**Computed electron affinity, ionisation energy and band gap of films with (100) faces**

For this part of the report, 11 films with (100) faces were calculated with RPBE in VASP, and their electron affinity, ionisation energy and band gap are given in the table. The crystal structures used here had been relaxed beforehand with PBE.

```
crystal          crystal structure             film  electron affinity (eV)  ionisation energy (eV)  band gap (eV)
Al2O3(100)                    C2/m           11.6 Å                   2.472                     6.8            4.3
SiGeO4(100)                     C2            4.2 Å                   3.840                     8.0            4.2
LaCuSO(100)                 P4/nmm            8.0 Å                   2.151                     3.9            1.7
Si3GeSn2(100)                 Imm2  4.2 Å, H-capped                   3.426                     4.8            1.4
BaZnPF(100)                 P4/nmm            8.3 Å                   2.431                     3.7            1.3
Al2Ga3As5(100)                Imm2            8.1 Å                   3.854                     5.1            1.2
AlIn2SbAs2(100)               Imm2            8.7 Å                   3.818                     4.8            1.0
AlGa2As3(100)                 Imm2           10.2 Å                   4.089                     5.0            0.9
Pb6SeS5(100)                  C2/m           19.2 Å                   3.792                     4.2            0.4
SnO2(100)                 P4_2/nmc            7.2 Å                   6.183                     6.6            0.4
K2PdAs2(100)                  Cmcm           13.2 Å                   2.231                     2.5            0.2
```

The largest electron affinity in the table was found for SnO2(100), at 6.183 eV, while the smallest electron affinity was that of LaCuSO(100), at 2.151 eV. I found that a larger electron affinity usually went together with a higher ionisation energy. An exception to this was AlIn2SbAs2(100): its electron affinity (3.818 eV) was larger than that of Al2O3(100) (2.472 eV), but its ionisation energy (4.8 eV) was lower than that of Al2O3(100) (6.8 eV). A second departure from the tendency appeared for AlGa2As3(100) against SiGeO4(100). The larger electron affinity belonged to AlGa2As3(100) (4.089 eV, compared with 3.840 eV for SiGeO4(100)), but the ionisation energy we calculated for AlGa2As3(100) (5.0 eV) is lower than that for SiGeO4(100) (8.0 eV).